Work function and density of states near the Fermi level for a set of films that contain ruthenium

For 8 films that contain ruthenium, I calculated the work function and density of states near the Fermi level with vdW-DF-cx in SIESTA. The results are in the table below. All structures had first been relaxed with PBEsol, and the calculations were made on those.

```
crystal            crystal structure                     film  work function (eV)  DOS within 0.2 eV of the Fermi level (states/eV per atom)
CuRu3(111)                Cu3Au type                    4.3 Å                5.07                                                       1.43
CoRuSi2(110)                  P4/mmm                    6.1 Å                4.88                                                       0.40
Fe3Ni5Ru2(110)                     –   9 Å, Ru at the surface                4.83                                                       1.49
Al2NiRu(110)                  P4/mmm                    8.4 Å                4.71                                                       0.54
CoNiRu(010)                     Pmm2                    5.3 Å                4.67                                                       1.63
LaRu2P2(101)                  I4/mmm                    7.5 Å                4.51                                                       0.79
Ti4Al6Rh5Ru5(110)                  –  10 Å, Ti at the surface                4.50                                                       0.65
Al4RuMo(010)                    Cmmm                   12.7 Å                3.68                                                       0.61
```

The work function does not follow the density of states near the Fermi level in any clear way here. Taking separately the 3 crystals that contain aluminium, I find a mean work function of 4.30 eV, compared with 4.79 eV for the other crystals. The work function is largest for CuRu3(111) and smallest for Al4RuMo(010), at 5.07 eV and 3.68 eV.